I calculated the surface energy, density of states near the Fermi level and mean nearest-neighbour distance of 10 films with (101) faces with PBEsol, using Quantum ESPRESSO, and collect the results in the table below.

```
crystal,crystal structure,film,surface energy (J/m²),DOS within 0.2 eV of the Fermi level (states/eV per atom),mean nearest-neighbour distance (Å)
Na2Au(101),I4/mcm,6.6 Å,0.399,0.29,2.883
TlNi2Se2(101),I4/mmm,11.0 Å,0.468,0.86,2.417
PtPb4(101),P4/nbm,4.4 Å,0.486,0.53,2.763
PdPb2(101),I4/mcm,4.4 Å,0.647,0.47,2.783
BaRh2As2(101),I4/mmm,11.5 Å,0.956,0.52,2.572
BaRu2As2(101),I4/mmm,11.8 Å,1.419,0.67,2.592
CoNiSi4(101),P4/mmm,9.2 Å,1.522,0.22,2.288
LaMn2Si2(101),I4/mmm,3.7 Å,2.001,0.85,2.472
Ni2B(101),I4/mcm,4.8 Å,2.634,0.52,2.031
Fe2B(101),I4/mcm,4.8 Å,3.122,0.83,2.042
```

Of the crystals in the table, Na2Au(101) has the largest mean nearest-neighbour distance, 2.883 Å, and Ni2B(101) has the smallest, 2.031 Å. On the whole, the mean nearest-neighbour distance falls as the surface energy rises: where the surface energy is higher, the mean nearest-neighbour distance is mostly smaller. I find a departure from this tendency in BaRu2As2(101) and TlNi2Se2(101). The surface energy is 1.419 J/m² for BaRu2As2(101) and 0.468 J/m² for TlNi2Se2(101), so it is higher for BaRu2As2(101), yet the mean nearest-neighbour distance of BaRu2As2(101), 2.592 Å, is larger than the 2.417 Å of TlNi2Se2(101).